For each of 9 crystals that contain lead, the workflow calculated the mean nearest-neighbour distance, Debye temperature and elastic constant C13 with r2SCAN, using VASP. The results are collected in the following table.

| crystal | mean nearest-neighbour distance (Å) | elastic Debye temperature (K) | C13 (GPa) |
|---|---|---|---|
| AuPb (NiAs type) | 2.912 | 127.2 | 54.9 |
| BaZr2PbO6 (P4/mmm) | 2.260 | 485.4 | 89.3 |
| SiGe2Pb (P-4m2) | 2.514 | 269.6 | 39.6 |
| Pb2SeS (R-3m) | 3.020 | 219.8 | 43.5 |
| HgPb2TeS2 (P3m1) | 2.748 | 110.2 | 7.9 |
| CdPbAs2 (I-42d) | 2.677 | 192.4 | 40.2 |
| SiPb3 (P-4m2) | 2.809 | 124.3 | 30.8 |
| Ba2ZrPbO6 (P4/mmm) | 2.279 | 462.8 | 77.4 |
| Si3Pb (P-4m2) | 2.464 | 341.6 | 46.9 |

As a broad tendency, the crystals with a higher Debye temperature are also the ones with a higher elastic constant C13, though not in every case. A counterexample appears with SiGe2Pb and AuPb: with 269.6 K against 127.2 K, SiGe2Pb has the higher Debye temperature, and still its elastic constant C13 is lower, at 39.6 GPa compared with 54.9 GPa.